Below you will find 20 point defects in crystals that contain magnesium, each with its distance to the site's neighbours and change in volume per atom. These numbers were calculated, not measured: the method is SevenNet-l3i5, and the program is SevenNet 0.13.0.

```
crystal      crystal structure                                                              defect  mean distance to neighbours (Å)  change in volume (%)
Mg2ZnSe2S                I-4m2                                                            11.1% As                             2.65                   0.9
MgCd5Te3Se3               P3m1                                           S-doped, cell of 36 atoms                             2.57                  -2.0
Mg3Zn2CdO6                P3m1                                           F-doped, cell of 36 atoms                             2.37                   1.8
MgZn5O6                   P3m1                                           P-doped, cell of 36 atoms                             2.27                   2.8
Mg3ZnO4                  Pm-3m                                                            16.7% Bi                             2.40                  14.1
MgGeN2                    P3m1  In-doped, +2% biaxial strain in the (0001) plane, cell of 36 atoms                             2.07                   0.7
MgGeAs2                  I-42d                                          Se-doped, cell of 32 atoms                             2.60                   0.9
BaMg2Tl                Heusler                                          Sn-doped, cell of 32 atoms                             3.39                  -0.6
MgO2                      Pa-3                                                             3.12% B                             1.30                   1.5
MgTa2O6                 Pmn2_1                                           P-doped, cell of 36 atoms                             2.40                   2.1
MgIn2S4               I4_1/amd                                          Sb-doped, cell of 28 atoms                             2.84                   2.6
Mg2V2O7                   C2/m                                           F-doped, cell of 33 atoms                             2.02                   1.0
KMgSb                   P6_3mc                                          Ge-doped, cell of 24 atoms                             2.58                  -1.2
Mg3Zn4O7                    Cm                                                             14.3% N                             2.03                   0.5
MgGeSnO5                  Amm2                                           N-doped, cell of 48 atoms                             2.01                   0.6
Mg4Se3S                    R3m                                          Sb-doped, cell of 32 atoms                             2.70                   1.8
MgCr2S4                 spinel                                                              25% Pd                             2.43                   0.7
MgZn3O4                   P3m1                                                            16.7% Li                             2.02                  -0.6
YMgCu                    P-62m                                                            16.7% Lu                             3.14                  -0.9
Mg3Te2Se                 I-4m2                                                            6.67% Mn                             2.64                  -0.5
```

If you compare the change in volume per atom with the distance to the site's neighbours, no clear pattern shows up in this table.